## Calculated formation energy, volume per atom, maximum atomic spin moment and degree of spin polarisation near the Fermi level of crystals that contain palladium

The following table contains calculated values of the formation energy, volume per atom, maximum atomic spin moment and degree of spin polarisation near the Fermi level for 11 crystals that contain palladium. The calculations were carried out in VASP with AM05. Some of the crystals considered here exist only on paper, and calculations of this kind give no indication of whether all of them can be made.

<table>
<tr><th>crystal</th><th>formation energy (eV/atom)</th><th>volume per atom (Å³)</th><th>max. spin moment of an atom (μB)</th><th>degree of spin polarisation (%)</th></tr>
<tr><td>Mn2Pd5Pt (P4/mmm)</td><td>-0.204</td><td>14.237</td><td>3.77</td><td>3</td></tr>
<tr><td>FeCo3Ni3Pd (P4mm)</td><td>0.017</td><td>11.028</td><td>2.67</td><td>68</td></tr>
<tr><td>MnFe2PdPt2 (P4/mmm)</td><td>-0.146</td><td>13.561</td><td>3.53</td><td>34</td></tr>
<tr><td>FeCoNi5Pd (P4/mmm)</td><td>0.002</td><td>11.069</td><td>2.92</td><td>78</td></tr>
<tr><td>FeNi5PdRe (P4/mmm)</td><td>0.032</td><td>11.524</td><td>3.01</td><td>36</td></tr>
<tr><td>MnNiPdPt (Pmmm)</td><td>-0.200</td><td>13.158</td><td>3.46</td><td>9</td></tr>
<tr><td>CoNi2Pd (F-43m)</td><td>0.170</td><td>11.663</td><td>1.94</td><td>76</td></tr>
<tr><td>CoPdGe (P4/nmm)</td><td>-0.365</td><td>13.150</td><td>0.44</td><td>52</td></tr>
<tr><td>MnFeNi5Pd (P4/mmm)</td><td>-0.065</td><td>11.293</td><td>3.23</td><td>35</td></tr>
<tr><td>FeCo2Pd3 (Pmm2)</td><td>0.026</td><td>12.796</td><td>2.94</td><td>73</td></tr>
<tr><td>Co5Pd (P-6m2)</td><td>0.068</td><td>11.155</td><td>1.71</td><td>63</td></tr>
</table>

Of the crystals listed, Mn2Pd5Pt has the largest volume per atom, at 14.237 Å³, and FeCo3Ni3Pd the smallest, at 11.028 Å³. Crystals with a larger volume per atom mostly have a lower degree of spin polarisation near the Fermi level. This does not hold for CoNi2Pd and Co5Pd. The volume per atom of CoNi2Pd is larger (11.663 Å³ against 11.155 Å³), but its degree of spin polarisation near the Fermi level is higher (76 % against 63 %).